Defect formation energy and maximum shift of a host atom computed for a set of point defects in crystals that contain rhenium

The table lists defect formation energy and maximum shift of a host atom for 16 point defects in crystals that contain rhenium, calculated with r2SCAN in the unnamed code.

```
crystal     crystal structure                                                      defect  defect formation energy (eV)  max. shift of a host atom (Å)
Sr2MgReO6               Fm-3m                                Mg vacancy, cell of 39 atoms                         4.664                          0.088
Re2C                 P6_3/mmc                                Re vacancy, cell of 23 atoms                         4.543                          0.116
TiReSi                  P-62m           Re-on-Si antisite (6-fold site), cell of 27 atoms                         3.895                          0.099
Ag2ReTcO8                 I-4                  O vacancy (next to 1 Tc), cell of 23 atoms                         3.502                          1.423
Re                        hcp                                Re vacancy, cell of 47 atoms                         3.469                          0.050
ZrRe2                P6_3/mmc                                Zr vacancy, cell of 35 atoms                         3.258                          0.184
TaRe                     Cmmm                                Ta vacancy, cell of 31 atoms                         3.001                          0.093
Re3MoTe4S4                R3m          Mo-on-Te antisite (next to 3 Re), cell of 48 atoms                         2.989                          0.098
Re3SnTe4S4                R3m                  S vacancy (next to 2 Re), cell of 23 atoms                         2.769                          1.096
NbReMoS6                    –  S vacancy (next to 2 Nb and 1 Re), sheet, cell of 26 atoms                         2.750                          0.102
ReMoTe2S2                Imm2        Te vacancy (next to 1 Mo and 2 Re), cell of 23 atoms                         2.132                          0.112
Re7B3                  P6_3mc                  Re vacancy (site 3 of 3), cell of 39 atoms                         2.043                          0.245
AgReO4                 I4_1/a                                Ag vacancy, cell of 47 atoms                         1.871                          0.130
HfReSi                  P-62m                         Hf-on-Re antisite, cell of 27 atoms                         1.616                          0.095
HfRe2                P6_3/mmc                         Re-on-Hf antisite, cell of 36 atoms                         1.278                          0.090
ZrReSi                  P-62m                            H interstitial, cell of 28 atoms                         0.042                          0.067
```

Within this set, there is no evident tendency linking maximum shift of a host atom with defect formation energy. Separating the table into crystals that contain oxygen and those that do not gives mean maximum shifts of a host atom of 0.547 Å for the 3 in the first group and 0.188 Å for the rest. The maximum shift of a host atom ranges from 0.050 Å for the Re vacancy in Re to 1.423 Å for the O vacancy in Ag2ReTcO8. The energies listed are those of neutral defects, where atoms are exchanged with the pure elements.